Surface energy, work function and mean nearest-neighbour distance across films that contain silicon

Below are 13 films that contain silicon. The surface energy, work function and mean nearest-neighbour distance in the table come from PBEsol calculations run in the unnamed code.

\begin{tabular}{lrrrrr}
\hline
crystal & crystal structure & film & surface energy (J/m²) & work function (eV) & mean nearest-neighbour distance (Å) \\
\hline
ThOs2Si2(100) & I4/mmm & 4.2 Å & 2.51 & 4.6 & 2.477 \\
NiSi(100) & Pnma & 7.6 Å & 2.43 & 4.9 & 2.260 \\
TiSi2(100) & Cmcm & 5.3 Å & 2.32 & 4.4 & 2.502 \\
ThRh2Si2(100) & I4/mmm & 6.1 Å & 2.13 & 4.1 & 2.497 \\
CoSi2(110) & fluorite & 5.6 Å & 1.96 & 5.0 & 2.276 \\
PdSi(100) & Pnma & 8.3 Å & 1.81 & 4.9 & 2.399 \\
WSiGe(0001) & P3\_212 & 11.1 Å & 1.75 & 4.4 & 2.506 \\
CoPdSi2(001) & P2\_1 & 9.2 Å & 1.51 & 4.8 & 2.329 \\
NiPdSiGe(010) & P2\_1/m & 3.4 Å & 1.36 & 4.6 & 2.253 \\
Mg2Si(311) & antifluorite & 22.9 Å & 1.25 & 3.7 & 2.664 \\
Si3C(11-20) & R3m & 8.5 Å & 1.04 & 4.7 & 1.995 \\
BaSi2(001) & P4\_332 & 15.0 Å & 0.85 & 3.4 & 2.692 \\
SiGe2C(11-20) & P3m1 & 5.3 Å & 0.71 & 4.8 & 2.071 \\
\hline
\end{tabular}

Si3C(11-20) sits at the low end with a mean nearest-neighbour distance of 1.995 Å, and BaSi2(001) at the high end with 2.692 Å. The mean nearest-neighbour distance and the work function tend to move in opposite directions in this table. The trend breaks for CoSi2(110) and Si3C(11-20). Although CoSi2(110) has the larger mean nearest-neighbour distance of the two (2.276 Å and 1.995 Å), its work function is larger, at 5.0 eV against 4.7 eV.